Each row of the table is one of 6 films with (100) faces, and the columns give the surface energy, minimum direct gap and ionisation energy. These values were obtained by calculation with PBE in GPAW 26.7.0.

| crystal | crystal structure | film | surface energy (J/m²) | minimum direct gap (eV) | ionisation energy (eV) |
|---|---|---|---|---|---|
| KClO3(100) | Pnma | 13.8 Å | 0.1 | 5.4 | 6.51 |
| Cs2PdI6(100) | I4/mmm | 9.2 Å | 0.1 | 0.9 | 5.83 |
| Al2GaAs3(100) | Imm2 | 8.1 Å | 0.7 | 1.4 | 5.24 |
| Cd2HgTe3(100) | I-4m2 | 7.1 Å | 0.2 | 1.2 | 5.18 |
| Al3Ga2InSb6(100) | C2 | 20.0 Å | 0.5 | 0.7 | 4.67 |
| YZnAsO(100) | P4/nmm | 5.9 Å | 1.0 | 0.4 | 3.49 |

A crystal with a larger minimum direct gap will, more often than not, also have a higher ionisation energy. Not every pair follows this rule. Al2GaAs3(100) has a larger minimum direct gap than Cs2PdI6(100) (1.4 eV against 0.9 eV), yet its ionisation energy is lower: 5.24 eV against 5.83 eV. The highest ionisation energy belongs to KClO3(100) (6.51 eV), the lowest to YZnAsO(100) (3.49 eV).